For 6 films that contain chlorine we have calculated the mean nearest-neighbour distance and minimum direct gap with PBE, and the runs were done in GPAW. The results are tabulated below.

```
crystal         crystal structure    film  mean nearest-neighbour distance (Å)  minimum direct gap (eV)
BaBrCl(100)                P4/nmm   7.4 Å                                3.099                     4.76
CsCl(001)               rock salt   3.5 Å                                3.530                     4.37
Na5I2Cl3(100)                C2/m  12.3 Å                                2.779                     3.72
AgCl(001)               rock salt  16.9 Å                                2.788                     2.21
KCl(110)                CsCl type  16.3 Å                                3.289                     4.26
Na3ICl2(10-10)              P-3m1  11.0 Å                                2.741                     3.14
```

For mean nearest-neighbour distance, the extremes are CsCl(001) at 3.530 Å and Na3ICl2(10-10) at 2.741 Å, the former being the largest and the latter the smallest in the set. Where the mean nearest-neighbour distance is larger, the minimum direct gap is mostly larger as well, though not in every case. CsCl(001) goes against this: its mean nearest-neighbour distance is larger than that of BaBrCl(100) (3.530 Å against 3.099 Å), yet its minimum direct gap is smaller (4.37 eV against 4.76 eV).